Table 1 lists the mean nearest-neighbour distance and density of 11 crystals that contain gallium, calculated at the PBE level with SIESTA 5.4.2. Mean atomic masses were taken from the formulas and are not results of the calculations.

```
crystal            mean nearest-neighbour distance (Å)  mean atomic mass (u)  density (g/cm³)
Ga4AsP2N (Pm)                                    2.217                    54             4.63
GaCd4AgO6 (P2/m)                                 2.232                    60             7.73
TiAlGa2P4 (Pm)                                   2.406                    42             3.24
Ga4AsP3 (R3m)                                    2.412                    56             4.21
CrGa4 (Im-3m)                                    2.461                    66             5.98
GaCuSe2 (I-42d)                                  2.469                    73             5.18
Al2Ga3SbAs4 (R3m)                                2.518                    68             4.49
AlGa3SbAs3 (Cm)                                  2.528                    73             4.69
GaNi6Ge (P4/mmm)                                 2.531                    62             8.86
AlGaIn2As4 (P3m1)                                2.567                    78             4.81
GaSb (I-4m2)                                     2.905                    96             6.39
```

GaSb shows the largest mean nearest-neighbour distance in the set, 2.905 Å, and Ga4AsP2N the smallest, 2.217 Å. There is a clear tendency for the mean atomic mass to be higher in crystals whose mean nearest-neighbour distance is larger. Exceptions do occur. GaNi6Ge has a larger mean nearest-neighbour distance than GaCuSe2 (2.531 Å against 2.469 Å), yet its mean atomic mass is lower (62 u against 73 u). Whether each of these crystals can actually be made is not established by such calculations. Some are known only on paper.